We ran PBE calculations in GPAW 26.7.0 for 11 sheets that contain germanium. The table gives the resulting electron affinity, band gap and ionisation energy for each of them. We took structures that had already been relaxed with PBEsol.

```
crystal     electron affinity (eV)  band gap (eV)  ionisation energy (eV)
SiGe10P12C                     4.2            1.3                   5.537
TiGeO3                         3.9            1.8                   5.692
Ge5P6C                         4.8            0.8                   5.541
GeSn3O4                        2.8            2.4                   5.274
GeI2                           3.3            2.2                   5.507
GeIBr                          3.6            2.0                   5.654
GeBi2Te4                       4.1            1.0                   5.118
SiGe5P6                        3.6            1.9                   5.489
GeBr2                          3.8            2.3                   6.128
GeO                            3.2            2.1                   5.329
GeSiO3                         1.5            4.3                   5.874
```

At the top of the range, the ionisation energy of GeBr2 is highest, at 6.128 eV. At the bottom sits GeBi2Te4, with 5.118 eV. Sorting by ionisation energy leaves the band gap without a clear pattern.